### Point defects in crystals that contain silicon: maximum gap near the Fermi level and distance to the site's neighbours

The table below lists the maximum gap near the Fermi level and distance to the site's neighbours of 10 point defects in crystals that contain silicon, calculated with PBE in VASP.

| crystal | crystal structure | defect | max. gap near the Fermi level (eV) | mean distance to neighbours (Å) |
|---|---|---|---|---|
| Y2Si2O7 | C2/m | 25% Ga | 4.598 | 1.8408 |
| Sc2Si2O7 | C2/m | In-doped, cell of 33 atoms | 4.116 | 2.2072 |
| SiO2 | rutile | 25% N | 3.186 | 1.8283 |
| Si3Ge3N8 | P-6 | 6.25% O | 2.451 | 1.9452 |
| Si2GeN4 | Pm | 12.5% C | 1.963 | 1.8303 |
| SiC | P6_3mc | 6.25% B, +4.5% biaxial strain in the (0001) plane | 1.614 | 1.9939 |
| Si4SnC5 | R3m | Ga-doped, cell of 30 atoms | 1.325 | 2.0571 |
| Si7Ge3 | C2 | Sn-doped, cell of 30 atoms | 0.609 | 2.5692 |
| Si3Ge | P-4m2 | As-doped, cell of 32 atoms | 0.496 | 2.4553 |
| Si5Ge3 | Cm | 8.33% Bi | 0.266 | 2.6895 |

Of the crystals in the table, Si5Ge3 with 8.33% Bi has the largest distance to the site's neighbours (2.6895 Å) and SiO2 with 25% N the smallest distance to the site's neighbours (1.8283 Å). On the whole, the distance to the site's neighbours is smaller where the maximum gap near the Fermi level is larger. The trend does not hold everywhere. Compare In-doped Sc2Si2O7 and Si2GeN4 with 12.5% C, with a maximum gap near the Fermi level of 4.116 eV and 1.963 eV respectively. Although In-doped Sc2Si2O7 has the larger maximum gap near the Fermi level, its distance to the site's neighbours of 2.2072 Å is larger than the 1.8303 Å found for Si2GeN4 with 12.5% C. Y2Si2O7 with 25% Ga likewise does not follow the trend when set against SiO2 with 25% N. Its maximum gap near the Fermi level is larger (4.598 eV versus 3.186 eV), whereas its distance to the site's neighbours is larger (1.8408 Å versus 1.8283 Å). Of the crystals in the table, 5 contain germanium. Their mean distance to the site's neighbours is 2.2979 Å, whereas that of the rest is 1.9855 Å.